For 10 crystals of three elements, we calculated the formation energy, volume per atom, maximum zone-centre phonon frequency without LO shift and minimum optical phonon frequency. The calculations used PBE+D3(BJ) and were carried out in GPAW.

| crystal | structure | formation energy (eV/atom) | volume per atom (Å³) | max. phonon at Γ, no LO shift (cm⁻¹) | min. optical phonon at Γ (cm⁻¹) |
|---|---|---|---|---|---|
| In2SbP | P-4m2 | -0.083 | 29.803 | 280.72 | 44.75 |
| Zn2PI | P3m1 | -0.347 | 25.194 | 353.17 | 43.66 |
| In2SeS | P2_1/m | -0.547 | 24.422 | 285.99 | 35.38 |
| MoSeS | P6_3mc | -0.848 | 18.396 | 438.03 | 33.45 |
| WMoS4 | P-6m2 | -0.992 | 17.328 | 467.76 | 33.14 |
| SiPbAs2 | R3m | 0.153 | 28.362 | 438.75 | 30.66 |
| Ge2P2Te | P-3m1 | 0.097 | 22.598 | 357.41 | 29.80 |
| ReSeS | P6_3mc | -0.267 | 17.767 | 359.23 | 25.29 |
| CdHgI4 | P-4m2 | -0.727 | 40.359 | 161.39 | 16.25 |
| ZnCd2Br6 | P-3m1 | -1.049 | 27.682 | 195.26 | 14.68 |

There is a clear tendency here. The volume per atom is usually smaller when the maximum zone-centre phonon frequency without LO shift is higher. The tendency does not hold for SiPbAs2 and In2SeS. Of the two, SiPbAs2 has the higher maximum zone-centre phonon frequency without LO shift, at 438.75 cm⁻¹ compared with 285.99 cm⁻¹. But its volume per atom of 28.362 Å³ is larger than the 24.422 Å³ of In2SeS. The mean volume per atom comes to 19.478 Å³ for the 4 crystals that contain sulfur. It comes to 29.000 Å³ for all the others. The volume per atom is largest for CdHgI4 (40.359 Å³) and smallest for WMoS4 (17.328 Å³).